For 15 crystals that contain calcium, the volume per atom and formation energy given below were calculated with PBE+U using VASP.

```
crystal                 volume per atom (Å³)  formation energy (eV/atom)
Ca3FeCoO6 (R-3c)                        12.1                      -2.449
Ca8MnGe2O14 (Imm2)                      14.6                      -2.951
CaCoC2O6 (R-3)                          11.1                      -2.187
Ca3Co2O5 (P1)                           12.4                      -2.456
CaNb2Cr2O9 (Aea2)                       13.2                      -2.771
Sr2Ca2Mn9O17 (C2)                       12.8                      -2.349
CaMn2Al2O7 (C2/c)                       13.8                      -2.730
Ca2MnIrO6 (P2_1/c)                      11.8                      -2.330
CaEu2Ga3Si3 (P6_3/mmc)                  22.8                      -0.485
Ca3VCuO6 (C2/c)                         12.3                      -2.699
CsCaMnF6 (Imma)                         18.7                      -3.375
CaFeHgF6 (P-31c)                        15.6                      -2.767
CaVB2O6 (P-1)                           10.7                      -2.921
CaFe2Sb3O8 (Ama2)                       16.3                      -1.915
Ca2MnO4 (I4_1/acd)                      11.9                      -2.766
```

Formation energy and volume per atom are not clearly related in these crystals. Among these crystals the volume per atom is largest for CaEu2Ga3Si3 (22.8 Å³) and smallest for CaVB2O6 (10.7 Å³).